## Exercise: comparing volume per atom, density of states near the Fermi level and degree of spin polarisation near the Fermi level across crystals of space group Cmmm that contain oxygen

For this exercise, 9 crystals of space group Cmmm that contain oxygen were calculated with PBE in GPAW 26.7.0, and the table gives their volume per atom, density of states near the Fermi level and degree of spin polarisation near the Fermi level. Unlike the other columns, the mean atomic mass comes straight from the formula and not from the calculations.

| crystal | volume per atom (Å³) | DOS within 0.2 eV of the Fermi level (states/eV per atom) | degree of spin polarisation (%) | mean atomic mass (u) |
|---|---|---|---|---|
| TaNiO4 | 11.0 | 0.31 | 17.9 | 50.61 |
| TiRuO4 | 10.8 | 0.56 | 38.9 | 35.49 |
| TaMoO4 | 12.0 | 0.35 | 65.0 | 56.82 |
| MoGeO4 | 10.6 | 0.39 | 73.2 | 38.76 |
| MoSnO4 | 12.1 | 0.31 | 89.8 | 46.44 |
| VGeO4 | 10.0 | 0.45 | 94.4 | 31.26 |
| TaVO4 | 11.3 | 0.50 | 95.9 | 49.31 |
| TiVO4 | 10.4 | 0.49 | 99.8 | 27.13 |
| TiCrO4 | 10.2 | 0.28 | 100.0 | 27.31 |

As a rule, the mean atomic mass and the volume per atom rise together here, although the rule need not hold for every pair. Not every pair follows this. Although TaNiO4 has a higher mean atomic mass than MoSnO4 (50.61 u against 46.44 u), its volume per atom is smaller (11.0 Å³ against 12.1 Å³). Of the crystals in the table, 3 contain molybdenum. Their mean volume per atom is 11.6 Å³, compared with 10.6 Å³ for all the others. Looking down the volume per atom column, the largest value belongs to MoSnO4 (12.1 Å³) and the smallest to VGeO4 (10.0 Å³).